Crystals that contain silicon: mean nearest-neighbour distance, minimum optical phonon frequency, elastic constant C33 and elastic constant C11

The mean nearest-neighbour distance, minimum optical phonon frequency, elastic constant C33 and elastic constant C11 of 10 crystals that contain silicon were computed with MACE-MPA-0 in MACE. The table collects the results.

| crystal | structure | mean nearest-neighbour distance (Å) | min. optical phonon at Γ (cm⁻¹) | C33 (GPa) | C11 (GPa) |
|---|---|---|---|---|---|
| Si2Sn3 | R3m | 2.5835 | 27 | 89 | 83.8 |
| TiVSi2 | P4/mmm | 2.4653 | 26 | 289 | 186.7 |
| Al7Si7Ge2 | P3m1 | 2.4384 | 23 | 133 | 59.8 |
| ErFeNiSi2 | I-4m2 | 2.4345 | 124 | 208 | 231.2 |
| CoNi4Si10 | R-3m | 2.3346 | 58 | 266 | 255.5 |
| HfSi4C5 | I-4 | 1.9332 | 139 | 255 | 282.1 |
| Mo2Si3C5 | P3m1 | 1.9159 | 72 | 342 | 303.8 |
| Si2PbN4 | I-42d | 1.8155 | 80 | 169 | 206.7 |
| CaLi2Si2O6 | R-3 | 1.7273 | 89 | 41 | 121.3 |
| TiSiO4 | I-4 | 1.6635 | 77 | 48 | 46.6 |

Where the elastic constant C11 is higher, the elastic constant C33 is usually higher too. ErFeNiSi2 and TiVSi2 go against this tendency. The elastic constant C11 of ErFeNiSi2 is higher (231.2 GPa against 186.7 GPa), yet its elastic constant C33 is lower (208 GPa against 289 GPa). Of all entries, Mo2Si3C5 has the highest elastic constant C33 (342 GPa). CaLi2Si2O6 has the lowest (41 GPa).